For 12 crystals that contain ruthenium, the degree of spin polarisation near the Fermi level, density of states near the Fermi level and net spin moment per atom were calculated with PBEsol using Quantum ESPRESSO, and the results are given in the table.

```
crystal             degree of spin polarisation (%)  DOS within 0.2 eV of the Fermi level (states/eV per atom)  net moment per atom (μB)
Sr2ZrRuO6 (C2/m)                               94.9                                                      0.259                      0.20
Fe2RuBiO6 (R3)                                 87.8                                                      0.512                      0.10
Sr2RuPbO6 (P4/mmm)                             73.9                                                      0.302                      0.24
TaRuPb2O6 (Pmm2)                               45.3                                                      0.290                      0.10
FeRuBi2O6 (R3)                                 30.2                                                      0.619                      0.40
AlRuBi2O6 (C2/m)                               25.5                                                      0.319                      0.08
Fe2NiRu2 (I4mm)                                21.0                                                      1.225                      1.00
TaRuSn2O6 (Pmm2)                               20.7                                                      0.307                      0.07
Ti2Ta2NiRu5 (P4mm)                             16.3                                                      0.711                      0.06
Mn3Ru3AsP2 (P-6)                                7.0                                                      0.617                      1.27
YRu3Sn2 (P6/mmm)                                5.8                                                      1.037                      0.10
Ru2Si (P6_3/mmc)                                2.9                                                      1.314                      0.08
```

The highest density of states near the Fermi level in the table is found for Ru2Si (1.314 states/eV per atom), and the lowest density of states near the Fermi level for Sr2ZrRuO6 (0.259 states/eV per atom). Crystals with a higher degree of spin polarisation near the Fermi level tend to have a lower density of states near the Fermi level. The tendency does not hold for FeRuBi2O6 and TaRuSn2O6. With a degree of spin polarisation near the Fermi level of 30.2 %, FeRuBi2O6 exceeds TaRuSn2O6 (20.7 %), but its density of states near the Fermi level, 0.619 states/eV per atom, is higher than that of TaRuSn2O6, 0.307 states/eV per atom. A mean density of states near the Fermi level of 0.373 states/eV per atom is obtained for the 7 crystals that contain oxygen, and one of 0.981 states/eV per atom for the rest. A similar degree of spin polarisation near the Fermi level does not imply a similar density of states near the Fermi level, as shown by Fe2NiRu2 (21.0 %, 1.225 states/eV per atom) and TaRuSn2O6 (20.7 %, 0.307 states/eV per atom).